Using VASP with PBEsol, the maximum gap near the Fermi level, distance to the site's neighbours and change in volume per atom were calculated for 10 point defects in crystals that contain phosphorus, and the results are gathered in the table.

```
crystal   crystal structure                                                               defect  max. gap near the Fermi level (eV)  mean distance to neighbours (Å)  change in volume (%)
Zn3P2S8               P-4n2                                           Al-doped, cell of 26 atoms                               1.944                           2.2765                −0.428
Al5As4P                 R3m                                           In-doped, cell of 30 atoms                               1.205                           2.5957                 1.352
AlP                    Imm2    Se-doped, −1% biaxial strain in the (110) plane, cell of 32 atoms                               1.178                           2.5219                 0.415
ZnSiAsP                  Cc                                           Al-doped, cell of 32 atoms                               1.048                           2.3869                 0.690
BP                     Imm2  As-doped, −1.2% biaxial strain in the (110) plane, cell of 32 atoms                               0.882                           2.0236                 0.462
CaCd2P2               P-3m1                                                              16.7% S                               0.701                           2.8482                 1.037
Al3As2P                P3m1                                                             16.7% Sn                               0.636                           2.6740                 4.746
GaIn3P4               P-43m                                                             6.25% Te                               0.632                           2.8097                 2.960
LiAgP2S6                 C2                                                             8.33% As                               0.570                           2.2029                −0.726
Ga3As2P                P3m1                                            C-doped, cell of 24 atoms                               0.569                           2.0440                −4.055
```

Looking down the table, the crystals with a larger distance to the site's neighbours mostly show a larger change in volume per atom as well. Al-doped Zn3P2S8 does not fit this tendency: its distance to the site's neighbours is larger than that of As-doped BP (2.2765 Å against 2.0236 Å), yet its change in volume per atom is smaller (−0.428 % against 0.462 %). The change in volume per atom spans from −4.055 % for C-doped Ga3As2P up to 4.746 % for Al3As2P with 16.7% Sn. The distance to the site's neighbours of As-doped BP, 2.0236 Å, is close to that of C-doped Ga3As2P, 2.0440 Å. Their change in volume per atom values, however, are clearly apart (0.462 % for As-doped BP and −4.055 % for C-doped Ga3As2P).